Films with (001) faces and their mean nearest-neighbour distance and surface energy

For 12 films with (001) faces, we calculated the mean nearest-neighbour distance and surface energy with r2SCAN as implemented in the unnamed plane-wave code.

| crystal | crystal structure | film | mean nearest-neighbour distance (Å) | surface energy (J/m²) |
|---|---|---|---|---|
| Ag(001) | fcc | 12.2 Å | 2.8820 | 0.988 |
| RbF(001) | rock salt | 14.4 Å | 2.7863 | 0.192 |
| WMo(001) | Imma | 9.0 Å | 2.6641 | 3.298 |
| Al2Ru(001) | Fddd | 4.4 Å | 2.5480 | 1.984 |
| PdSe2(001) | Pa-3 | 15.8 Å | 2.4538 | 0.290 |
| NiSi(001) | Pmmn | 14.0 Å | 2.3249 | 2.012 |
| ZrTi4N5(001) | I4/m | 4.3 Å | 2.0796 | 1.483 |
| NbB(001) | Cmcm | 4.7 Å | 2.0640 | 3.368 |
| Ti2N(001) | rutile | 4.6 Å | 1.9546 | 2.830 |
| NbGaO4(001) | P2/c | 7.4 Å | 1.8883 | 1.483 |
| PbSeO3(001) | P2_1/m | 6.4 Å | 1.8536 | 0.157 |
| Al2O3(001) | C2/m | 11.0 Å | 1.7598 | 1.718 |

No consistent trend connects the surface energy with the mean nearest-neighbour distance in this table. Of all crystals listed, Ag(001) has the largest mean nearest-neighbour distance (2.8820 Å), while Al2O3(001) has the smallest mean nearest-neighbour distance (1.7598 Å).